**Mean nearest-neighbour distance and longitudinal speed of sound for a set of crystals that contain tin**

For 10 crystals that contain tin, the mean nearest-neighbour distance and longitudinal speed of sound were calculated with PET-OMat-S, using UPET 0.3.1, and the results are collected in the following table.

| crystal | structure | mean nearest-neighbour distance (Å) | longitudinal speed of sound (km/s) |
|---|---|---|---|
| Si3SnO8 | Immm | 1.81 | 9.1 |
| HfSn2N4 | Pm | 2.05 | 4.6 |
| Zr5SnN8 | F-43m | 2.14 | 7.0 |
| Si7Sn | Amm2 | 2.39 | 7.0 |
| Si8GeSn3 | P31m | 2.45 | 5.6 |
| Si2Ge3Sn | Cm | 2.45 | 5.0 |
| Si5Sn3 | Amm2 | 2.49 | 5.1 |
| Ni3Sn2Sb2 | C2/m | 2.58 | 4.2 |
| MgZnSn | half-Heusler | 2.80 | 3.4 |
| SnPb2Se2S | Immm | 3.01 | 3.4 |

SnPb2Se2S stands at the upper end of the range, with a mean nearest-neighbour distance of 3.01 Å, and Si3SnO8 at the lower end, with 1.81 Å. The mean nearest-neighbour distance and the longitudinal speed of sound move in opposite directions in most cases, though not in every pair of crystals. One departure concerns Si8GeSn3 and HfSn2N4. With a mean nearest-neighbour distance of 2.45 Å, Si8GeSn3 exceeds HfSn2N4 (2.05 Å), while its longitudinal speed of sound, at 5.6 km/s, is higher than that of HfSn2N4, at 4.6 km/s.